## Computed bulk modulus, Poisson's ratio and lattice parameter a of crystals of space group P-4m2 that contain antimony

This table covers 15 crystals of space group P-4m2 that contain antimony. Their bulk modulus, Poisson's ratio and lattice parameter a were obtained from calculations with r2SCAN in VASP.

<table>
<tr><th>crystal</th><th>bulk modulus (GPa)</th><th>Poisson's ratio</th><th>a (Å)</th></tr>
<tr><td>In2BiSb</td><td>39.78</td><td>0.297</td><td>4.7134</td></tr>
<tr><td>In3AuSb2Te2</td><td>45.26</td><td>0.320</td><td>4.6082</td></tr>
<tr><td>In3AgSb2Te2</td><td>43.90</td><td>0.323</td><td>4.6082</td></tr>
<tr><td>In4Sb3As</td><td>50.78</td><td>0.300</td><td>4.5603</td></tr>
<tr><td>AlTlSb2</td><td>44.43</td><td>0.276</td><td>4.5351</td></tr>
<tr><td>In4Sb3P</td><td>48.24</td><td>0.284</td><td>4.5238</td></tr>
<tr><td>GaTlSb2</td><td>43.08</td><td>0.282</td><td>4.5117</td></tr>
<tr><td>AlGaIn2Sb4</td><td>48.41</td><td>0.262</td><td>4.4911</td></tr>
<tr><td>GaInSb2</td><td>46.68</td><td>0.264</td><td>4.4855</td></tr>
<tr><td>In2SbAs</td><td>49.65</td><td>0.287</td><td>4.4802</td></tr>
<tr><td>Al2GaInSb4</td><td>52.44</td><td>0.265</td><td>4.4295</td></tr>
<tr><td>In2SbP</td><td>53.33</td><td>0.287</td><td>4.4007</td></tr>
<tr><td>Al2SbAs</td><td>64.52</td><td>0.254</td><td>4.1918</td></tr>
<tr><td>GaBSb2</td><td>72.28</td><td>0.219</td><td>3.9964</td></tr>
<tr><td>B2SbAs</td><td>119.46</td><td>0.152</td><td>3.5490</td></tr>
</table>

Of all entries, the highest Poisson's ratio belongs to In3AgSb2Te2 (0.323) and the lowest Poisson's ratio to B2SbAs (0.152). On the whole, the Poisson's ratio increases with the lattice parameter a, though the trend admits exceptions. Take AlGaIn2Sb4 and In2SbP. The lattice parameter a of AlGaIn2Sb4 is larger, 4.4911 Å against 4.4007 Å, but its Poisson's ratio, 0.262, is lower than that of In2SbP, 0.287. A mean Poisson's ratio of 0.289 applies to the 10 crystals that contain indium, while the rest average 0.237.